Minimum direct gap, effective electron mass and minimum optical phonon frequency, computed for crystals that contain strontium

This table contains 15 crystals that contain strontium with their minimum direct gap, effective electron mass and minimum optical phonon frequency, calculated with PBEsol in VASP 6.6.1.

```
crystal    structure  minimum direct gap (eV)  electron mass (mₑ)  min. optical phonon at Γ (cm⁻¹)
Sr2SiGeO6      Fm-3m                     1.29                0.24                           118.35
SrZrO3          Pnma                     3.76                0.67                            94.06
NaSrP          P-62m                     1.25                0.19                            90.37
RbSrCO3F       P-6m2                     4.22                0.56                            85.21
Sr2PbO4         Pbam                     1.66                0.36                            69.07
Sr2CaTe3       P-3m1                     2.35                0.33                            66.18
SrCrO4      I4_1/amd                     2.38                1.34                            62.38
NaSr2AuO4     P4/mmm                     1.46                0.65                            62.02
SrMg2N2         P4mm                     1.37                0.22                            58.69
BaSrPI           R3m                     1.32                0.44                            58.57
SrCdF4        P4/nmm                     3.82                0.57                            51.45
KSr2AsBr2      P-6m2                     0.58                0.21                            44.38
Sr2InPO6       Fm-3m                     1.40                0.26                          -100.43
SrTi2SnO6      Fm-3m                     1.52                0.58                          -153.02
SrCaTi2O6      Fm-3m                     1.83                0.53                          -166.01
```

Crystals with a larger minimum direct gap tend to have a larger effective electron mass. Sr2CaTe3 and NaSr2AuO4 do not follow this tendency. The minimum direct gap of Sr2CaTe3 is larger (2.35 eV vs. 1.46 eV), yet its effective electron mass is smaller than that of NaSr2AuO4 (0.33 mₑ vs. 0.65 mₑ). The largest value of minimum direct gap belongs to RbSrCO3F (4.22 eV), the smallest to KSr2AsBr2 (0.58 eV). Minimum direct gap is almost equal for Sr2CaTe3 (2.35 eV) and SrCrO4 (2.38 eV), whereas effective electron mass is 0.33 mₑ and 1.34 mₑ respectively. In the phonon tables, imaginary frequencies are listed as negative numbers. Any such entry indicates that the structure is not stable in this form.